# Computed values: Debye temperature and Poisson's ratio of crystals of 5 elements

This table holds calculated Debye temperature and Poisson's ratio for 17 crystals of 5 elements. The method was MACE-MPA-0+D3(BJ), run in MACE. The column of mean atomic mass is not output of the calculations. It is taken from the formula.

| crystal | structure | elastic Debye temperature (K) | mean atomic mass (u) | Poisson's ratio |
|---|---|---|---|---|
| CaLiSiHO4 | P2_1 | 655.4 | 18 | 0.2393 |
| BaSrTiSnO6 | I-4 | 545.0 | 49 | 0.2562 |
| BaSrHfTiO6 | F-43m | 542.8 | 55 | 0.2504 |
| Na4Zn2GeSnO8 | P-1 | 523.9 | 34 | 0.2586 |
| TiSi2GeN4O2 | P1 | 521.4 | 26 | 0.1699 |
| YAl2Ga4InN8 | Cm | 520.0 | 41 | 0.3063 |
| KNaNbBiO6 | F-43m | 514.6 | 46 | 0.2653 |
| BaSrZrSnO6 | P4mm | 506.0 | 53 | 0.2571 |
| NaLiTaNbO6 | R3 | 494.5 | 40 | 0.2517 |
| LaScAlBiO6 | R3 | 482.4 | 52 | 0.2697 |
| Hf4Ti2SiGeO16 | P-4m2 | 460.8 | 49 | 0.3571 |
| Ti2SiGeN4O2 | P1 | 429.3 | 28 | 0.2447 |
| Al3Ga3Sb2As3P | P31m | 315.1 | 66 | 0.3042 |
| Rb2CdSeSO6 | R-3m | 276.7 | 45 | 0.3071 |
| AlGa3In2Sb5As | Cm | 225.6 | 96 | 0.3047 |
| CaMg2ZnCd2Se6 | Cm | 177.2 | 71 | 0.3901 |
| LiInBiSb7Te14 | Pm | 173.9 | 124 | 0.2945 |

CaMg2ZnCd2Se6 has the highest Poisson's ratio in the table, at 0.3901. TiSi2GeN4O2 has the lowest, at 0.1699. In most pairs of crystals, the one with the higher Debye temperature has the lower Poisson's ratio. YAl2Ga4InN8 is an exception. Its Debye temperature is higher than that of Ti2SiGeN4O2, 520.0 K against 429.3 K. Yet its Poisson's ratio is higher, 0.3063 against 0.2447. TiSi2GeN4O2 and KNaNbBiO6 have nearly the same Debye temperature, 521.4 K and 514.6 K. Their Poisson's ratio differs clearly, 0.1699 against 0.2653. Split the table in two. The 12 crystals that contain oxygen average 0.2606 in Poisson's ratio. The others average 0.3200.